For 12 crystals of space group P-4m2, density and mean nearest-neighbour distance were calculated with MACE-MPA-0, using MACE. The results are tabulated below. Unlike the other columns, mean atomic mass is fixed by the formula.

| crystal | mean atomic mass (u) | density (g/cm³) | mean nearest-neighbour distance (Å) |
|---|---|---|---|
| Hf3NbO8 | 63.0 | 9.362 | 2.05 |
| Si7C | 26.1 | 2.476 | 2.22 |
| GaBAs2 | 57.6 | 5.161 | 2.24 |
| Ba2Sr2Zr2SnPbO12 | 57.5 | 6.303 | 2.27 |
| Nb3Co8Mo | 70.5 | 9.295 | 2.49 |
| FeCo3Ni3Ru | 63.7 | 9.190 | 2.52 |
| Al2BiSb | 96.2 | 5.080 | 2.72 |
| Ta2Ga3Ag3 | 111.8 | 10.989 | 2.79 |
| Rb3K3Ag2O2 | 62.1 | 3.136 | 2.94 |
| La2CuRuSb4 | 116.2 | 7.598 | 2.95 |
| La2CuAgSb4 | 117.0 | 7.417 | 3.01 |
| Ba3La2Bi3 | 164.6 | 6.349 | 3.51 |

At the top of the mean nearest-neighbour distance range is Ba3La2Bi3 with 3.51 Å. At the bottom is Hf3NbO8 with 2.05 Å. A larger mean nearest-neighbour distance generally goes with a higher mean atomic mass, though not in every case. Ba2Sr2Zr2SnPbO12 and Hf3NbO8 go against this tendency. Ba2Sr2Zr2SnPbO12 has the larger mean nearest-neighbour distance (2.27 Å against 2.05 Å), yet its mean atomic mass is lower: 57.5 u against 63.0 u.